Calculations with PBEsol in GPAW gave the maximum atomic spin moment and surface energy of 9 films with (001) faces, which are collected in this table.

```
crystal           crystal structure    film  max. spin moment of an atom (μB)  surface energy (J/m²)
CrB(001)                       Cmcm   4.3 Å                               1.0                   4.26
FeB(001)                       Cmcm   8.9 Å                               1.7                   3.44
FeRu(001)                     Fd-3m   7.3 Å                               2.4                   3.03
CrFeSi2(001)                   P2_1  13.5 Å                               1.7                   2.95
Al2CoPt(001)                   P2_1  14.2 Å                               0.6                   2.40
MnAs(001)                      Pnma   8.9 Å                               2.7                   1.65
MnCu2Sn(001)                   Cmcm   8.6 Å                               3.6                   1.19
CoO(001)                  rock salt  10.4 Å                               2.5                   0.63
Rb2CuBr2Cl2(001)               Cmce   3.6 Å                               0.5                   0.13
```

The maximum atomic spin moments did not follow the surface energies in any clear way.